Maximum shift of a host atom, outward shift of the neighbours and maximum gap near the Fermi level of point defects in crystals that contain selenium: calculated values

The following table presents the maximum shift of a host atom, outward shift of the neighbours and maximum gap near the Fermi level of 19 point defects in crystals that contain selenium, as calculated with PBE using VASP.

| crystal | crystal structure | defect | max. shift of a host atom (Å) | mean outward shift of neighbours (Å) | max. gap near the Fermi level (eV) |
|---|---|---|---|---|---|
| GaTlSeS | – | Tl-on-Ga antisite, sheet, cell of 36 atoms | 1.504 | 0.5 | 0.525 |
| Sc2Te2Se | – | Te vacancy, sheet, cell of 34 atoms | 0.333 | 0.3 | 0.475 |
| Cd5Se2S3 | R3m | Cd-on-Se antisite (site 1 of 2), cell of 30 atoms | 0.383 | 0.2 | 0.814 |
| Zn4TeSe3 | P-43m | Te-on-Se antisite, cell of 32 atoms | 0.131 | 0.1 | 0.959 |
| Cd2TeSe | P3m1 | Cd-on-Te antisite, +1.5% biaxial strain in the (0001) plane, cell of 36 atoms | 0.153 | 0.1 | 0.589 |
| In4TeSeS2 | – | Te-on-S antisite (site 1 of 2), sheet, cell of 32 atoms | 0.105 | 0.1 | 1.414 |
| CsPt2Se3 | R-3m | Pt-on-Se antisite, cell of 24 atoms | 0.045 | 0.0 | 1.037 |
| Li2Se | Immm | Se vacancy, +0.5% biaxial strain in the (110) plane, cell of 23 atoms | 0.016 | 0.0 | 1.132 |
| Pb2SeS | R-3m | S vacancy, cell of 27 atoms | 0.071 | 0.0 | 0.411 |
| SnSe2 | – | Se-on-Sn antisite, sheet, cell of 36 atoms | 0.042 | 0.0 | 0.775 |
| WSeS | – | Se vacancy (site 3 of 3), sheet, cell of 26 atoms | 0.114 | 0.0 | 1.176 |
| Cd4TeSe2S | P3m1 | S vacancy, cell of 31 atoms | 0.777 | -0.1 | 0.416 |
| Zn2SeS | R3m | S-on-Se antisite, cell of 28 atoms | 0.089 | -0.1 | 1.404 |
| BiSbTe2Se | – | Se vacancy (next to 2 Bi and 4 Sb), sheet, cell of 19 atoms | 0.175 | -0.1 | 0.377 |
| Zn3Se2S | P3m1 | Se vacancy (site 2 of 2), cell of 23 atoms | 1.037 | -0.1 | 1.279 |
| TeSe2 | P4_32_12 | Te vacancy, cell of 23 atoms | 0.880 | -0.1 | 0.581 |
| ZnCd3SeS3 | P3m1 | S vacancy (site 2 of 3), cell of 31 atoms | 0.690 | -0.2 | 1.464 |
| Cd3Te2Se | P3m1 | Cd vacancy (next to 4 Te), cell of 23 atoms | 0.310 | -0.2 | 0.429 |
| AgBiTeSe | R3m | Te vacancy, cell of 27 atoms | 1.464 | -0.6 | 0.501 |

Among the crystals in the table, the Tl-on-Ga antisite in GaTlSeS has the largest maximum shift of a host atom, at 1.504 Å, and the Se vacancy in Li2Se has the smallest maximum shift of a host atom, at 0.016 Å. In the present set, the maximum gap near the Fermi level offers no clear indication of the maximum shift of a host atom. With maximum gaps near the Fermi level of 0.411 eV and 0.416 eV, the S vacancy in Pb2SeS and the S vacancy in Cd4TeSe2S are nearly alike in this respect. Their maximum shifts of a host atom, however, are 0.071 Å and 0.777 Å respectively.